Calculations with PET-OMAD-S, performed in UPET, provide the shear modulus and Debye temperature of the 8 crystals of space group Fm-3m gathered in the following table.

| crystal | shear modulus (GPa) | elastic Debye temperature (K) |
|---|---|---|
| V3W | 30.77 | 245.2 |
| Sr6SnPbO2 | 36.21 | 281.7 |
| Mg6SiTe2C | 27.44 | 337.8 |
| CrW3 | 106.00 | 340.0 |
| Sr2RuH6 | 30.13 | 378.9 |
| TiTaRh6 | 142.04 | 461.9 |
| Rb2NbSbO6 | 111.43 | 597.3 |
| K2TaNbO6 | 115.40 | 628.0 |

In terms of shear modulus, the table spans from Mg6SiTe2C, at 27.44 GPa, up to TiTaRh6, at 142.04 GPa. On the whole, the Debye temperature is higher where the shear modulus is higher, although the trend is not strict.

Among the departures from this tendency is V3W. Its shear modulus of 30.77 GPa exceeds the 27.44 GPa of Mg6SiTe2C, whereas its Debye temperature (245.2 K) is lower than the 337.8 K found for Mg6SiTe2C. The comparison of Sr6SnPbO2 with Sr2RuH6 gives a further case of this kind. With a shear modulus of 36.21 GPa, Sr6SnPbO2 lies above Sr2RuH6 at 30.13 GPa, and still its Debye temperature (281.7 K) is lower than that of Sr2RuH6 (378.9 K).